All 6 crystals of space group R32 in the table were calculated in CP2K with PBE, and the minimum optical phonon frequency, volume per atom and minimum direct gap given are the resulting values.

| crystal | min. optical phonon at Γ (cm⁻¹) | volume per atom (Å³) | minimum direct gap (eV) |
|---|---|---|---|
| LuInO3 | 114.5 | 13.760 | 2.241 |
| LuGaO3 | 115.3 | 12.089 | 2.832 |
| LuYO3 | 125.6 | 14.345 | 4.350 |
| LuScO3 | 140.6 | 12.900 | 4.371 |
| ScAlO3 | 201.4 | 10.316 | 4.425 |
| LaYAl2O6 | -76.8 | 10.820 | 4.664 |

- There is a general tendency here: where the minimum direct gap is larger, the volume per atom is usually smaller.
- Comparing LuYO3 and LuInO3 shows an exception. The minimum direct gap is larger for LuYO3 (4.350 eV) than for LuInO3 (2.241 eV). The volume per atom, however, is larger for LuYO3 (14.345 Å³) than for LuInO3 (13.760 Å³).
- The volume per atom ranges from 10.316 Å³ for ScAlO3 up to 14.345 Å³ for LuYO3.

PBE usually gives volumes slightly larger than measured, and so densities slightly too low. In the table below, any negative phonon frequency should be read as an imaginary one. Such a mode shows that the structure is not stable as it stands.